This memo collects calculated density of states near the Fermi level, substitution energy and change in volume per atom for 7 barium-doped crystals. The calculations were run with PBEsol in the unnamed code.

| crystal | crystal structure | defect | DOS within 0.4 eV of the Fermi level (states/eV per atom) | substitution energy (eV) | change in volume (%) |
|---|---|---|---|---|---|
| YP | rock salt | Ba-doped, cell of 32 atoms | 0.17 | 2.91 | 2.7 |
| ThWB4 | Cmmm | Ba-doped, cell of 24 atoms | 0.24 | 3.21 | 1.9 |
| CsAgF3 | I4/mcm | Ba-doped, cell of 30 atoms | 0.28 | −3.77 | −0.5 |
| La3Ag4Sn4 | Immm | Ba-doped, cell of 33 atoms | 0.33 | 0.74 | 1.3 |
| ThOs2B2 | Fddd | Ba-doped, cell of 30 atoms | 0.34 | 2.01 | 1.0 |
| TiN | rock salt | Ba-doped, cell of 54 atoms | 0.40 | 8.78 | 4.0 |
| SrNb3O6 | R3m | Ba-doped, cell of 70 atoms | 0.43 | 0.11 | 0.4 |

In most cases, a larger change in volume per atom goes together with a higher substitution energy. Comparing Ba-doped YP with Ba-doped ThWB4 shows an exception. The change in volume per atom of Ba-doped YP is larger (2.7 % against 1.9 %), while its substitution energy is lower (2.91 eV against 3.21 eV). The change in volume per atom ranges from −0.5 % for Ba-doped CsAgF3 to 4.0 % for Ba-doped TiN.